# Calculated band gaps for crystals that contain oxygen

For 17 crystals that contain oxygen, band gaps were calculated with PBE, using Quantum ESPRESSO 7.5. The table gives the results. These calculations used structures already relaxed with PBEsol. The formula alone gives the mean atomic mass. It is not an output of the calculations.

| crystal | structure | band gap (eV) | mean atomic mass (u) |
|---|---|---|---|
| Sr2ZrHfO6 | P4/mbm | 3.983 | 54.09 |
| LiGeNO | Pca2_1 | 3.523 | 27.39 |
| ScBiO3 | Cc | 2.704 | 60.39 |
| NbAlO4 | P-4m2 | 2.284 | 30.65 |
| BaSrTi2O6 | Cm | 2.139 | 41.67 |
| LaLu2YO6 | P4/mmm | 2.059 | 67.38 |
| KLaTi2O6 | Pmm2 | 1.923 | 36.97 |
| BaSrHfPbO6 | Pmmm | 1.780 | 70.66 |
| Zr2N2O | Cm | 1.682 | 45.29 |
| Rb2O | antifluorite | 1.565 | 62.31 |
| MgPbO3 | R3c | 1.013 | 55.90 |
| HfNbO4 | P-4m2 | 0.000 | 55.90 |
| TiVO4 | P2_1 | 0.000 | 27.13 |
| LaNiO3 | R-3c | 0.000 | 49.12 |
| NaNiO2 | R-3m | 0.000 | 28.42 |
| MgZr4O8 | R-3m | 0.000 | 39.78 |
| FeAgO2 | R-3m | 0.000 | 48.93 |

Similar mean atomic mass does not mean similar band gap. For LiGeNO and TiVO4, the mean atomic mass is 27.39 u and 27.13 u, the band gap 3.523 eV and 0.000 eV. Sorting by mean atomic mass does not bring out any clear order in band gap.